# Crystals with the antifluorite structure: Poisson's ratio, lattice parameter a and density

For this part of the report, 6 crystals with the antifluorite structure were calculated with PBE in CP2K 2026.2, and their Poisson's ratio, lattice parameter a and density are given in the table. The volumes from PBE were likely slightly too large, which would make the densities slightly too low.

```
crystal	Poisson's ratio	a (Å)	density (g/cm³)
Ga2Au	0.3904	6.20	9.36
Al2Ru	0.3530	5.87	5.08
Al2Cu	0.2573	5.79	4.02
Mg2Si	0.1676	6.36	1.98
Al2Au	0.3333	6.05	7.54
Co2P	0.2883	5.16	7.20
```

Crystals with a higher density tended to have a higher Poisson's ratio as well. Al2Au and Al2Ru went against this. With 7.54 g/cm³, Al2Au had a higher density than Al2Ru, which had 5.08 g/cm³. Even so, the Poisson's ratio of Al2Au, 0.3333, was lower than that of Al2Ru, 0.3530.